## Point defects in crystals that contain titanium, calculated maximum shift of a host atom and outward shift of the neighbours

I calculated the maximum shift of a host atom and outward shift of the neighbours for 11 point defects in crystals that contain titanium with SevenNet-0, using SevenNet, and list the results below.

```
crystal     crystal structure                                                                         defect  max. shift of a host atom (Å)  mean outward shift of neighbours (Å)
HfTiPb2O6                I4mm                                     O vacancy (next to 1 Hf), cell of 29 atoms                           0.31                                 0.306
Sr2TiNbO6               Fm-3m                                                    O vacancy, cell of 29 atoms                           0.17                                 0.025
Ti2TaN3                 P-3m1                                                   Ta vacancy, cell of 47 atoms                           0.14                                 0.019
ZrHf2TiN4                P2/m                                     Hf vacancy (site 2 of 2), cell of 31 atoms                           0.12                                 0.102
Ti4AlGeC2               P-6m2  Al-on-Ge antisite, −1.2% biaxial strain in the (0001) plane, cell of 32 atoms                           0.09                                 0.017
Zr3HfTi2N6                 Cm                      N vacancy (next to 2 Hf, 2 Ti and 2 Zr), cell of 35 atoms                           0.09                                 0.021
Zr3TiC4                 Pm-3m                                                   Zr vacancy, cell of 31 atoms                           0.08                                 0.065
La2TiMoN4               P-6m2                                            Ti-on-Mo antisite, cell of 32 atoms                           0.07                                 0.022
TiNbAlC                 P-3m1                                             C-on-Al antisite, cell of 32 atoms                           0.06                                 0.003
TiBe12                 I4/mmm                                                   Ti vacancy, cell of 51 atoms                           0.05                                 0.017
ZrHfTiN3                 Imm2                                            Ti-on-Hf antisite, cell of 30 atoms                           0.05                                -0.014
```

The outward shift of the neighbours is largest for the O vacancy in HfTiPb2O6 and smallest for the Ti-on-Hf antisite in ZrHfTiN3. As a rule, a larger maximum shift of a host atom goes with a larger outward shift of the neighbours in this table, with some exceptions. The Ta vacancy in Ti2TaN3 goes against this. Its maximum shift of a host atom is larger than that of the Zr vacancy in Zr3TiC4 (0.14 Å against 0.08 Å), yet its outward shift of the neighbours is smaller (0.019 Å against 0.065 Å). There is a further exception in my results. For the Al-on-Ge antisite in Ti4AlGeC2 I obtain a maximum shift of a host atom of 0.09 Å and an outward shift of the neighbours of 0.017 Å, whereas for the Ti-on-Mo antisite in La2TiMoN4 the values are 0.07 Å and 0.022 Å. So the Al-on-Ge antisite in Ti4AlGeC2 has the larger maximum shift of a host atom, yet its outward shift of the neighbours is smaller than that of the Ti-on-Mo antisite in La2TiMoN4. Mean outward shift of the neighbours: 0.104 Å for the 4 crystals that contain hafnium, 0.024 Å for the rest.